### Results for crystals with the half-Heusler structure: band gap and lattice parameter a

This entry gives the calculated band gap and lattice parameter a for 10 crystals with the half-Heusler structure, obtained with r2SCAN in GPAW.

| crystal | band gap (eV) | a (Å) |
|---|---|---|
| LuPdBi | 0.000 | 6.61 |
| MgAuSb | 0.000 | 6.48 |
| ScHgGe | 0.000 | 6.47 |
| MnPtSb | 0.000 | 6.22 |
| HfPdSi | 0.779 | 6.05 |
| TiPtGe | 1.089 | 5.95 |
| VIrSi | 0.485 | 5.72 |
| NiMoSi | 0.000 | 5.58 |
| TiCoAs | 1.476 | 5.57 |
| HgHF | 1.166 | 5.44 |

The table shows a tendency for the lattice parameter a to be smaller when the band gap is larger. One exception involves HfPdSi and NiMoSi. The band gap of HfPdSi (0.779 eV) exceeds that of NiMoSi (0.000 eV), while its lattice parameter a (6.05 Å) is larger than that of NiMoSi (5.58 Å).